Density and maximum zone-centre phonon frequency without LO shift of crystals that contain silicon

r2SCAN calculations in GPAW supplied the density and maximum zone-centre phonon frequency without LO shift of the 15 crystals that contain silicon in the following table. The mean atomic mass is not a calculated result. It follows directly from the chemical formula.

| crystal | mean atomic mass (u) | density (g/cm³) | max. phonon at Γ, no LO shift (cm⁻¹) |
|---|---|---|---|
| BaSi2 (P4_332) | 64.50 | 4.162 | 347.5 |
| SiGe7 (Pmm2) | 67.06 | 4.943 | 397.4 |
| SiGe7 (P3m1) | 67.06 | 4.956 | 395.3 |
| WSi2 (P6_422) | 80.00 | 9.912 | 420.1 |
| Cu2HgSiTe4 (I-42m) | 108.27 | 6.421 | 352.1 |
| SiGe3 (P-6m2) | 61.49 | 4.615 | 408.9 |
| MoSi2 (P6_422) | 50.71 | 6.302 | 417.8 |
| SiGe (P1) | 50.36 | 4.289 | 446.6 |
| CrSi2 (P6_422) | 36.06 | 5.141 | 490.3 |
| Si2Ge (P-3m1) | 42.93 | 3.389 | 498.3 |
| SiC (zinc blende) | 20.05 | 3.205 | 794.8 |
| ZnSiBiSb (I2_12_12_1) | 106.05 | 6.115 | 325.4 |
| NbSi2 (I4/mmm) | 49.69 | 5.621 | 326.8 |
| Si7Sn (P-4m2) | 39.41 | 3.005 | 494.0 |
| ZrSiC2 (P6_3mc) | 35.83 | 4.452 | 812.6 |

The maximum zone-centre phonon frequency without LO shift and the mean atomic mass broadly run against each other: crystals whose maximum zone-centre phonon frequency without LO shift is higher mostly have a lower mean atomic mass. A departure from this is found for WSi2 and NbSi2. Although the maximum zone-centre phonon frequency without LO shift of WSi2 is higher (420.1 cm⁻¹ versus 326.8 cm⁻¹), its mean atomic mass is higher (80.00 u versus 49.69 u).